### Maximum atomic spin moment and Fermi velocity computed for a set of crystals that contain iron

For this entry we calculated the maximum atomic spin moment and Fermi velocity of 7 crystals that contain iron, using rev-vdW-DF2 as implemented in VASP. We did not relax the structures again here. They come from an earlier relaxation with PBEsol.

| crystal | max. spin moment of an atom (μB) | mean Fermi velocity (×10⁵ m/s) |
|---|---|---|
| Fe2AsBr (P-6m2) | 1.850 | 2.025 |
| FeCoNi (P3m1) | 2.309 | 2.378 |
| FeCo3 (P4/mmm) | 2.377 | 3.157 |
| Fe2CoNi (P4/mmm) | 2.479 | 2.953 |
| Fe3Sn (Fm-3m) | 2.533 | 3.145 |
| FeCoNiPt (Pmmm) | 2.827 | 3.417 |
| MnFeNiPt (P4mm) | 3.380 | 3.340 |

No crystal in the table has a maximum atomic spin moment above that of MnFeNiPt (3.380 μB) or below that of Fe2AsBr (1.850 μB). Where the Fermi velocity is higher, the maximum atomic spin moment is usually larger too. An exception to watch for is FeCo3. Its Fermi velocity of 3.157 ×10⁵ m/s is above the 2.953 ×10⁵ m/s of Fe2CoNi, and still its maximum atomic spin moment (2.377 μB) is smaller than that of Fe2CoNi (2.479 μB).